We used GPAW 26.7.0 with PBE to calculate the ionisation energy and electron affinity of 19 films that contain phosphorus, and the table summarizes what came out. We took structures that had already been relaxed with PBEsol.

| crystal | crystal structure | film | ionisation energy (eV) | electron affinity (eV) |
|---|---|---|---|---|
| BaNaP(10-10) | P-62m | 13.6 Å | 2.37 | 1.8 |
| BaLiGaP2(100) | I-4m2 | 7.9 Å | 3.79 | 3.7 |
| In3SbP2(100) | I-4m2 | 6.5 Å | 4.57 | 4.5 |
| CaCdGeP2(11-20) | P6_3mc | 5.9 Å | 4.64 | 4.6 |
| GaTlAsP(11-20) | P3m1 | 10.2 Å | 4.85 | 4.2 |
| AlGaSbP(11-20) | R3m | 6.1 Å | 5.02 | 4.9 |
| Ga2InAsP2(010) | Imm2 | 12.0 Å | 5.02 | 4.4 |
| GaInAsP(010) | Cm | 8.1 Å | 5.04 | 3.8 |
| AlInAsP(010) | Pm | 18.4 Å | 5.09 | 4.1 |
| BeSnP2(110) | I-42d | 9.5 Å | 5.12 | 4.7 |
| ZnSnP2(110) | I-42d | 7.9 Å | 5.13 | 4.4 |
| GaP(10-10) | wurtzite | 10.0 Å | 5.25 | 3.8 |
| Ga3As2P(10-10) | P6_3mc | 3.4 Å | 5.28 | 3.4 |
| Al2GaInP4(11-20) | P3m1 | 9.8 Å | 5.41 | 3.8 |
| Al2AsP(11-20) | R3m | 5.9 Å | 5.44 | 5.1 |
| Na3PS4(001) | I-43m | 17.3 Å | 5.72 | 3.3 |
| AlP(110) | – | 10 Å, P at the surface | 5.73 | 4.7 |
| AlGa2P3(100) | I-4m2 | 3.9 Å | 5.74 | 3.7 |
| LiZnPS4(100) | I-4 | 5.7 Å | 6.10 | 3.4 |

Within this table, the electron affinity and the ionisation energy show no clear relation to each other. Across the table, the ionisation energy ranges from 2.37 eV for BaNaP(10-10) to 6.10 eV for LiZnPS4(100).